This table collects calculated density, volume per atom and band gap for 11 crystals with the rock-salt structure, obtained with rev-vdW-DF2 in CP2K.

| crystal | density (g/cm³) | volume per atom (Å³) | band gap (eV) |
|---|---|---|---|
| KH | 1.49 | 22.3 | 3.425 |
| LiCl | 2.10 | 16.8 | 6.279 |
| CaS | 2.61 | 22.9 | 2.518 |
| CaO | 3.33 | 14.0 | 3.669 |
| ScP | 3.39 | 18.6 | 0.000 |
| ScS | 3.68 | 17.4 | 0.000 |
| CaSe | 3.82 | 25.9 | 1.954 |
| CaTe | 4.33 | 32.1 | 1.468 |
| ScAs | 4.86 | 20.5 | 0.000 |
| ZrN | 7.20 | 12.1 | 0.000 |
| LuN | 11.91 | 13.2 | 0.000 |

The band gap decreases at every step in the series CaO 3.669 eV, CaS 2.518 eV, CaSe 1.954 eV, CaTe 1.468 eV, where one element is replaced by the next one down its group. As a tendency, the density decreases as the band gap increases, so crystals with a larger band gap mostly show a lower density. Compared with ScP, CaTe has a larger band gap (1.468 eV against 0.000 eV) but a higher density (4.33 g/cm³ against 3.39 g/cm³), which runs against the trend. On average, the band gap is 0.000 eV for the 3 crystals that contain scandium and 2.414 eV for the rest.